### Computed density of states near the Fermi level and mean nearest-neighbour distance of sheets that contain bromine

Here are the calculated density of states near the Fermi level and mean nearest-neighbour distance for 13 sheets that contain bromine, obtained with PBE+D3(BJ) in GPAW.

| crystal | form | DOS within 0.2 eV of the Fermi level (states/eV per atom) | mean nearest-neighbour distance (Å) |
|---|---|---|---|
| Hf2As2IBr | 2 layers | 0.09 | 2.70 |
| TiPBr | 2 layers | 0.19 | 2.48 |
| Y2C2IBr | single layer | 0.28 | 2.21 |
| ZrPbPBr | single layer | 0.42 | 2.66 |
| WAsBr | 2 layers | 0.44 | 2.59 |
| TiBrO | 2 layers | 0.52 | 2.18 |
| ZrTiBr2 | turned 180°, Br over Ti | 0.60 | 2.69 |
| VAsBr | parallel, As over Br | 0.60 | 2.51 |
| CuBrCl | 5 layers | 0.76 | 2.33 |
| VPBr | single layer | 0.85 | 2.43 |
| TaAsBr | 3 layers | 0.99 | 2.61 |
| NbBrN | parallel, Br over Nb | 1.30 | 2.28 |
| PtBrCl | single layer | 2.11 | 2.56 |

In this table the density of states near the Fermi level and the mean nearest-neighbour distance show no clear relation. The mean nearest-neighbour distance is largest for Hf2As2IBr (2.70 Å) and smallest for TiBrO (2.18 Å).